## Calculated formation energy and effective electron mass of crystals that contain cadmium

Calculated formation energy and effective electron mass (method PBE, code GPAW) are tabulated for 14 crystals that contain cadmium.

```
crystal	formation energy (eV/atom)	electron mass (mₑ)
Sr3CdPtO6 (R-3c)	-1.9478	0.40
CsCdIF2 (Pmmm)	-1.9047	0.37
Li6CdCl8 (Fm-3m)	-1.6989	0.49
BaCdSeO (Cmcm)	-1.5371	0.17
In2CdO4 (spinel)	-1.4399	0.16
Mg2ZnCdS4 (P3m1)	-1.0750	0.20
Mg4Cd2Te3Se2S (Cm)	-0.8766	0.18
AlGaCdS4 (I-4)	-0.8394	0.23
Cr2CdS4 (spinel)	-0.7301	0.25
Mg3Cd3Te5S (P31m)	-0.7295	0.12
Mg3Zn4CdTe8 (Pm)	-0.6015	0.11
Cd4TeS3 (Pmm2)	-0.5870	0.09
ZnCd3Te2Se2 (Cmm2)	-0.5353	0.05
MgZn5Cd2Te8 (P3m1)	-0.4971	0.08
```

Effective electron mass and formation energy mostly move in opposite directions in this set. Cr2CdS4 has a larger effective electron mass than BaCdSeO, 0.25 mₑ against 0.17 mₑ, but a higher formation energy, -0.7301 eV/atom against -1.5371 eV/atom. This runs against the trend.

A further exception: AlGaCdS4 has the larger effective electron mass (0.23 mₑ against 0.16 mₑ for In2CdO4), yet its formation energy is higher (-0.8394 eV/atom against -1.4399 eV/atom). Averaged over the 6 crystals that contain tellurium, the effective electron mass is 0.10 mₑ, against 0.28 mₑ for the rest. The effective electron mass ranges from 0.05 mₑ for ZnCd3Te2Se2 to 0.49 mₑ for Li6CdCl8.